This page collects 13 crystals of two elements together with their density and volume per atom, which we calculated with CHGNet 0.3.0 using the chgnet package. Unlike the other columns, the mean atomic mass comes straight from the formula rather than from the calculations.

| crystal | structure | density (g/cm³) | mean atomic mass (u) | volume per atom (Å³) |
|---|---|---|---|---|
| PdB | Pnma | 9.1 | 58.62 | 10.75 |
| Fe3Ni2 | C2/m | 8.3 | 56.98 | 11.39 |
| HfO2 | Pbca | 10.0 | 70.16 | 11.70 |
| TaO2 | rutile | 9.8 | 70.98 | 11.98 |
| Al3Ir | C2/m | 7.6 | 68.29 | 14.85 |
| Ti3Ir | Pm-3n | 8.8 | 83.96 | 15.89 |
| SiO2 | Cc | 2.1 | 20.03 | 15.94 |
| Si15Ge | Amm2 | 2.5 | 30.87 | 20.60 |
| GaP | R-3m | 4.0 | 50.35 | 21.00 |
| InAs | rock salt | 6.7 | 94.87 | 23.64 |
| GdSn3 | Cu3Au type | 8.1 | 128.34 | 26.26 |
| K2S | antifluorite | 1.8 | 36.75 | 34.71 |
| In2Te3 | Imm2 | 5.3 | 122.49 | 38.36 |

The volume per atom ranges from 10.75 Å³ for PdB up to 38.36 Å³ for In2Te3. There is a general tendency for the density to be lower in crystals whose volume per atom is larger, with some exceptions.

GdSn3 and SiO2 break the pattern: GdSn3 has the larger volume per atom of the two (26.26 Å³ versus 15.94 Å³), and still its density (8.1 g/cm³) is higher than that of SiO2 (2.1 g/cm³). Density is the mean atomic mass divided by the volume per atom, so the higher density of GdSn3 compared with SiO2, despite its larger volume per atom, comes down to heavier atoms: 128.34 u on average for GdSn3 against 20.03 u for SiO2. A similar volume per atom does not guarantee a similar density, as Ti3Ir and SiO2 show. Their volume per atom values are 15.89 Å³ and 15.94 Å³, but their density values are 8.8 g/cm³ and 2.1 g/cm³.